# Computed band gap and density of selected crystals of space group P3m1

For 11 crystals of space group P3m1, the band gap and density were calculated with HSE06 using VASP 6.6.1, and the results are given below.

```
crystal,band gap (eV),density (g/cm³)
Ti3SiO8,5.11,1.88
Rb2KNb3O9,4.10,5.22
ZnS,3.30,4.04
MgZn2Te3,2.24,4.88
AgGaS2,1.85,5.30
MgZnPbSe3,1.80,5.11
ZnCdPbSe3,1.72,5.74
Ga8Sb7P,0.45,5.41
Al2Ga4Sb3P3,0.21,4.46
GaInSb2,0.00,5.57
TiTaMoC3,0.00,9.65
```

The density ranges from 1.88 g/cm³ for Ti3SiO8 to 9.65 g/cm³ for TiTaMoC3. The band gap and the density tend to move in opposite directions: a larger band gap usually goes with a lower density. The tendency does not hold for AgGaS2 and Al2Ga4Sb3P3. Although the band gap of AgGaS2 is larger (1.85 eV against 0.21 eV), its density is higher (5.30 g/cm³ against 4.46 g/cm³).